Density, effective electron mass, formation energy and mean nearest-neighbour distance of crystals that contain nitrogen: calculated values

Calculations with r2SCAN in GPAW 26.7.0 gave the density, effective electron mass, formation energy and mean nearest-neighbour distance for 9 crystals that contain nitrogen, which are tabulated below.

```
crystal            density (g/cm³)  electron mass (mₑ)  formation energy (eV/atom)  mean nearest-neighbour distance (Å)
Ti5SiN8 (F-43m)                4.3                 0.3                       −1.46                                1.908
ScAlGaN3 (P3m1)                5.2                 0.5                       −1.20                                2.111
SiGeN2O (Cc)                   3.7                 0.4                       −1.20                                1.699
MgWN2 (P6_3/mmc)              10.1                 0.5                       −1.07                                2.129
Al2GaInN4 (P-42m)              5.1                 0.2                       −0.91                                1.947
InAlN2 (P3m1)                  5.4                 0.2                       −0.73                                1.953
ScGaInN3 (P3m1)                6.7                 0.4                       −0.73                                2.212
GaBN2 (P3m1)                   5.1                 0.4                       −0.50                                1.657
AgNO3 (R3m)                    4.6                 0.9                       −0.27                                1.532
```

The calculations placed MgWN2 at the top of the range in density, with 10.1 g/cm³, and SiGeN2O at the bottom, with 3.7 g/cm³. Across the table, the mean nearest-neighbour distance and the density mostly increased together.

The comparison of Ti5SiN8 with GaBN2 ran counter to this: a mean nearest-neighbour distance of 1.908 Å against 1.657 Å came with a density of 4.3 g/cm³ against 5.1 g/cm³, so the density of Ti5SiN8 was lower. Despite a similar mean nearest-neighbour distance, 2.111 Å for ScAlGaN3 and 2.129 Å for MgWN2, their density differed markedly, at 5.2 g/cm³ and 10.1 g/cm³.